**Crystals of two elements: calculated formation energy and mean nearest-neighbour distance**

Calculations with PET-MAD-S 1.6 in UPET supply the formation energy and mean nearest-neighbour distance of the 9 crystals of two elements gathered in the following table. Mean atomic masses are taken from the formula rather than from the calculations.

\begin{tabular}{lrrrr}
\hline
crystal & structure & formation energy (eV/atom) & mean atomic mass (u) & mean nearest-neighbour distance (Å) \\
\hline
SnC & R-3m & 0.762 & 65.4 & 1.8677 \\
RuSe2 & Pa-3 & -0.532 & 86.3 & 2.4869 \\
Ge3Sn & R3m & 0.048 & 84.1 & 2.5181 \\
CuCl & rock salt & -0.413 & 49.5 & 2.5349 \\
HgS & P6\_3mc & -0.228 & 116.3 & 2.5695 \\
GaIr & R-3m & -0.396 & 131.0 & 2.5963 \\
V3Sb2 & R-3m & -0.205 & 79.3 & 2.6476 \\
Mg5Al2 & C2/m & 0.008 & 25.1 & 2.8639 \\
Na3Bi & P6\_3/mmc & -0.408 & 69.5 & 3.2028 \\
\hline
\end{tabular}

The mean nearest-neighbour distance ranges from 1.8677 Å for SnC to 3.2028 Å for Na3Bi. Within this set, knowing the mean atomic mass gives no clear indication of the mean nearest-neighbour distance.